# Results for crystals of three elements: density, elastic constant C13 and shear modulus

Listed below are 12 crystals of three elements with their density, elastic constant C13 and shear modulus. All values were calculated with PBEsol, using VASP.

```
crystal   structure  density (g/cm³)  C13 (GPa)  shear modulus (GPa)
HfSnSe4         I-4              5.6       14.8                    8
BaLiSb     P6_3/mmc              4.8       21.1                   25
Mg2ZnTe3      I-4m2              4.4       34.2                   14
Mg3Te2Se      I-4m2              3.7       35.0                   12
GaB2Sb3        P3m1              6.0       46.0                   45
Al5BiP4         I-4              3.5       57.6                   40
MgZnO2          R3m              4.3       84.0                   43
Ti3AlCu2     P4/mmm              5.7      117.1                   55
Mn2NiPt      P4/mmm             11.6      158.3                   73
TiWN           P3m1             11.4      190.7                  144
AlCo2Ir      P4/mmm             11.9      207.8                  122
Ta3NbN2        P3m1             13.8      220.0                  128
```

The density ranges from 3.5 g/cm³ for Al5BiP4 to 13.8 g/cm³ for Ta3NbN2. The density and the shear modulus broadly rise together in this table. Not every pair follows the tendency. HfSnSe4 has a higher density than Al5BiP4 (5.6 g/cm³ and 3.5 g/cm³), but its shear modulus is lower (8 GPa and 40 GPa). Likewise for BaLiSb and MgZnO2. The density of BaLiSb is higher (4.8 g/cm³ against 4.3 g/cm³), but its shear modulus is lower (25 GPa against 43 GPa). Mean density: 4.1 g/cm³ for the 3 crystals that contain magnesium, 8.3 g/cm³ for the rest. Mn2NiPt (11.6 g/cm³) and TiWN (11.4 g/cm³) are close in density, yet their shear modulus values, 73 GPa and 144 GPa, differ clearly.